# Table of substitution energy, change in volume per atom and distance to the site's neighbours, point defects in crystals that contain selenium

Below are substitution energy, change in volume per atom and distance to the site's neighbours of 6 point defects in crystals that contain selenium. The values come from SOGGA calculations run in VASP.

```
crystal     crystal structure                      defect  substitution energy (eV)  change in volume (%)  mean distance to neighbours (Å)
In2CuAsSe2              I-4m2  Sb-doped, cell of 30 atoms                      1.41                 1.332                           2.6414
InCuSe2                 I-42d  Be-doped, cell of 32 atoms                      0.06                −0.349                           2.2466
MgCr5Se8                F-43m   V-doped, cell of 28 atoms                     −0.29                 0.086                           2.4249
Bi2SeO2                I4/mmm  Ta-doped, cell of 25 atoms                     −1.42                 2.939                           1.9440
Zn3Cd2Se4S                R3m  Mg-doped, cell of 40 atoms                     −1.43                −0.434                           2.4719
Cu2ZnSnSe4                I-4   Y-doped, cell of 32 atoms                     −2.26                 0.664                           2.6963
```

Sorting by change in volume per atom gives no recognisable pattern in substitution energy. Change in volume per atom is largest for Ta-doped Bi2SeO2, at 2.939 %, and smallest for Mg-doped Zn3Cd2Se4S, at −0.434 %. All defects are neutral. Their energies refer to atoms exchanged with the pure elements.